This table gives mean nearest-neighbour distance and formation energy for 8 crystals of four elements. The values are not measured. They were calculated with rev-vdW-DF2, using VASP 6.6.1. Only the mean atomic mass does not come from the calculations. It is computed from the formula.

\begin{tabular}{lrrrr}
\hline
crystal & structure & mean nearest-neighbour distance (Å) & mean atomic mass (u) & formation energy (eV/atom) \\
\hline
Mo2GeSnTe6 & R3 & 2.76 & 114.88 & 0.05 \\
ScGa2B3P6 & P3m1 & 2.18 & 33.56 & -0.04 \\
HgSnTeS & Pmn2\_1 & 2.74 & 119.74 & -0.13 \\
WMo3Te7Se & Pm & 2.72 & 120.32 & -0.23 \\
Ta2W2Te7Se & Pm & 2.70 & 141.81 & -0.24 \\
GeSnSb2Se5 & R3m & 2.80 & 92.19 & -0.29 \\
YInGe2Te5 & P3m1 & 2.96 & 109.67 & -0.48 \\
Hf3Te2Se3S & Cm & 2.67 & 117.74 & -1.23 \\
\hline
\end{tabular}

For these crystals, the mean atomic mass and the mean nearest-neighbour distance are not related in any obvious way. YInGe2Te5 has the largest mean nearest-neighbour distance, 2.96 Å. ScGa2B3P6 has the smallest, 2.18 Å.